Table of minimum direct gap, electron affinity and ionisation energy for films with (11-20) faces that contain sulfur

Here you find 11 films with (11-20) faces that contain sulfur. For each of them, the minimum direct gap, electron affinity and ionisation energy were calculated with PBE+D3(BJ) in GPAW, and the table shows the results. Note the two steps: the structures were relaxed with PBEsol, and the properties were calculated afterwards with a different method.

```
crystal           crystal structure    film  minimum direct gap (eV)  electron affinity (eV)  ionisation energy (eV)
NaBiS2(11-20)                  R-3m   4.0 Å                      2.6                    2.55                    4.86
LuCuS2(11-20)                  P3m1   7.6 Å                      1.8                    2.95                    4.67
MgZn2CdS4(11-20)               P3m1   3.9 Å                      3.1                    3.23                    6.33
Mg3ZnS4(11-20)                P-6m2  10.6 Å                      2.2                    3.56                    5.76
BeCdSeS(11-20)                  R3m   7.7 Å                      2.4                    3.68                    6.05
MgCdTeS(11-20)                 P3m1   8.6 Å                      2.0                    3.88                    5.83
CdZnS2(11-20)                  P3m1   7.9 Å                      2.2                    3.92                    6.12
Cd2SeS(11-20)                  P3m1   6.3 Å                      2.0                    3.98                    5.95
Zn2CdSe2S(11-20)               P3m1  10.1 Å                      1.7                    4.00                    5.74
ZnCdSeS(11-20)                  R3m  10.0 Å                      1.7                    4.04                    5.70
MgHg2SeS2(11-20)               P3m1   8.4 Å                      1.3                    4.43                    5.74
```

With 4.43 eV, the electron affinity of MgHg2SeS2(11-20) is the largest in this table. The electron affinity of NaBiS2(11-20), 2.55 eV, is the smallest. Crystals with a larger minimum direct gap tend to have a smaller electron affinity. CdZnS2(11-20) and LuCuS2(11-20) go against this tendency. The minimum direct gap is 2.2 eV for CdZnS2(11-20) and 1.8 eV for LuCuS2(11-20), so it is larger for CdZnS2(11-20), but the electron affinity of CdZnS2(11-20) is larger: 3.92 eV compared with 2.95 eV. If you split the table into the 5 crystals that contain selenium and the rest, the mean electron affinity is 4.03 eV for the first group and 3.35 eV for the second.